This table gathers calculated effective electron masses for 6 crystals that contain silver. The calculations were done in VASP with TASK. Before these calculations, the structures were relaxed with a different method, HSE06. We list the mean atomic mass for reference. It is worked out from the formula, not from the calculations.

```
crystal      structure  mean atomic mass (u)  electron mass (mₑ)
CaInAgSe3           Cm                 83.28                 0.3
GaAgO2            R-3m                 52.40                 0.4
CaAg2S2          P-3m1                 63.99                 0.3
VAg3Te4          P-43m                110.62                 3.7
In2Ag2TeSe3         C2                101.24                 0.1
MgInAgSe3           Cm                 80.65                 0.2
```

For these crystals, the effective electron mass and the mean atomic mass seem to vary independently of each other. Of the crystals in the table, VAg3Te4 has the largest effective electron mass, at 3.7 mₑ, and In2Ag2TeSe3 has the smallest effective electron mass, at 0.1 mₑ.